Calculated Poisson's ratio, transverse speed of sound and bulk modulus of crystals that contain germanium

The table below lists the Poisson's ratio, transverse speed of sound and bulk modulus of 8 crystals that contain germanium, all calculated with PET-OMat-S in UPET.

| crystal | Poisson's ratio | transverse speed of sound (km/s) | bulk modulus (GPa) |
|---|---|---|---|
| NiPdPt2Ge4 (Pm) | 0.344 | 2.043 | 132 |
| NbVW2Si4Ge4 (Pmma) | 0.201 | 3.826 | 169 |
| V12Si2GeSn (Fm-3) | 0.351 | 2.884 | 163 |
| Fe4Co2SiGe (Pmn2_1) | 0.314 | 3.370 | 215 |
| WMoSi2Ge2 (Cmmm) | 0.197 | 3.881 | 183 |
| SiGe (Pmma) | 0.209 | 3.701 | 72 |
| CaGe2 (CdI2 type) | 0.240 | 2.708 | 51 |
| CaGe2 (I4/mmm) | 0.398 | 1.563 | 51 |

The bulk modulus follows the transverse speed of sound fairly well here. In most pairs of crystals, the one with the higher transverse speed of sound also has the higher bulk modulus. Look at NbVW2Si4Ge4 and Fe4Co2SiGe to see that the rule is not strict: NbVW2Si4Ge4 has a higher transverse speed of sound (3.826 km/s against 3.370 km/s), but a lower bulk modulus (169 GPa against 215 GPa). The 5 crystals that contain silicon have a mean bulk modulus of 160 GPa, while the rest average 78 GPa.